# Change in volume per atom, density of states near the Fermi level, distance to the site's neighbours and substitution energy of point defects in crystals that contain boron

For 10 point defects in crystals that contain boron, the change in volume per atom, density of states near the Fermi level, distance to the site's neighbours and substitution energy were computed at the r2SCAN level with the unnamed code. The results are collected in the table.

```json
[
  {"crystal": "NbB2", "crystal structure": "P6/mmm", "defect": "Zr-doped, cell of 24 atoms", "change in volume (%)": 1.3, "DOS within 0.4 eV of the Fermi level (states/eV per atom)": 0.31, "mean distance to neighbours (Å)": 2.471, "substitution energy (eV)": -0.9},
  {"crystal": "TiB", "crystal structure": "Pnma", "defect": "P-doped, cell of 32 atoms", "change in volume (%)": 1.6, "DOS within 0.4 eV of the Fermi level (states/eV per atom)": 0.46, "mean distance to neighbours (Å)": 1.996, "substitution energy (eV)": -0.6},
  {"crystal": "TiNbB2", "crystal structure": "Amm2", "defect": "Ta-doped, cell of 28 atoms", "change in volume (%)": 0.4, "DOS within 0.4 eV of the Fermi level (states/eV per atom)": 0.35, "mean distance to neighbours (Å)": 2.422, "substitution energy (eV)": -0.1},
  {"crystal": "VB2", "crystal structure": "P6/mmm", "defect": "Ta-doped, cell of 24 atoms", "change in volume (%)": 2.6, "DOS within 0.4 eV of the Fermi level (states/eV per atom)": 0.38, "mean distance to neighbours (Å)": 2.343, "substitution energy (eV)": 0.5},
  {"crystal": "Fe2B", "crystal structure": "I4/mcm", "defect": "C-doped, cell of 24 atoms", "change in volume (%)": -0.4, "DOS within 0.4 eV of the Fermi level (states/eV per atom)": 0.46, "mean distance to neighbours (Å)": 2.171, "substitution energy (eV)": 1.8},
  {"crystal": "ZrB2", "crystal structure": "P6/mmm", "defect": "C-doped, cell of 24 atoms", "change in volume (%)": -1.0, "DOS within 0.4 eV of the Fermi level (states/eV per atom)": 0.14, "mean distance to neighbours (Å)": 1.789, "substitution energy (eV)": 1.9},
  {"crystal": "ThB2C", "crystal structure": "R-3m", "defect": "N-doped, cell of 24 atoms", "change in volume (%)": -1.3, "DOS within 0.4 eV of the Fermi level (states/eV per atom)": 0.28, "mean distance to neighbours (Å)": 1.464, "substitution energy (eV)": 1.9},
  {"crystal": "ThOs2B2", "crystal structure": "Fddd", "defect": "Ba-doped, cell of 30 atoms", "change in volume (%)": 1.0, "DOS within 0.4 eV of the Fermi level (states/eV per atom)": 0.30, "mean distance to neighbours (Å)": 3.081, "substitution energy (eV)": 2.0},
  {"crystal": "W2B", "crystal structure": "I4/mcm", "defect": "Ga-doped, cell of 24 atoms", "change in volume (%)": 3.0, "DOS within 0.4 eV of the Fermi level (states/eV per atom)": 0.51, "mean distance to neighbours (Å)": 2.480, "substitution energy (eV)": 2.4},
  {"crystal": "HfB2", "crystal structure": "P6/mmm", "defect": "W-doped, cell of 24 atoms", "change in volume (%)": -1.8, "DOS within 0.4 eV of the Fermi level (states/eV per atom)": 0.15, "mean distance to neighbours (Å)": 2.479, "substitution energy (eV)": 2.9}
]
```

The highest density of states near the Fermi level in the table is found for Ga-doped W2B (0.51 states/eV per atom), the lowest for C-doped ZrB2 (0.14 states/eV per atom). Crystals with a higher density of states near the Fermi level tend to have a larger change in volume per atom as well. Against this trend, the change in volume per atom of C-doped Fe2B (-0.4 %) is smaller than that of Zr-doped NbB2 (1.3 %), even though the density of states near the Fermi level of C-doped Fe2B (0.46 states/eV per atom) is higher than that of Zr-doped NbB2 (0.31 states/eV per atom).